The table lists volume per atom and density for 7 crystals of space group P6/mmm, calculated with PBE in VASP. The mean atomic mass is not a calculated result. It follows from the formula. With PBE, volumes tend to come out slightly too large and densities slightly too low.

| crystal | mean atomic mass (u) | volume per atom (Å³) | density (g/cm³) |
|---|---|---|---|
| CsAg3O2 | 81.42 | 18.4 | 7.34 |
| Ho2As | 134.93 | 21.3 | 10.50 |
| Cu3Sn2 | 85.61 | 20.8 | 6.83 |
| BeRe2O3 | 71.57 | 10.7 | 11.08 |
| Sb3Se2 | 104.64 | 38.6 | 4.51 |
| Sb5O | 104.13 | 28.2 | 6.13 |
| Sr3Ti2O3 | 50.82 | 27.0 | 3.12 |

The density is mostly lower where the volume per atom is larger. Ho2As and CsAg3O2 break the pattern. The volume per atom of Ho2As is larger (21.3 Å³ against 18.4 Å³), but its density is higher (10.50 g/cm³ against 7.34 g/cm³).

The mean atomic mass explains it. Ho2As averages 134.93 u per atom against 81.42 u for CsAg3O2, enough to make it the denser of the two although its volume per atom is larger. Volume per atom ranges from 10.7 Å³ for BeRe2O3 to 38.6 Å³ for Sb3Se2.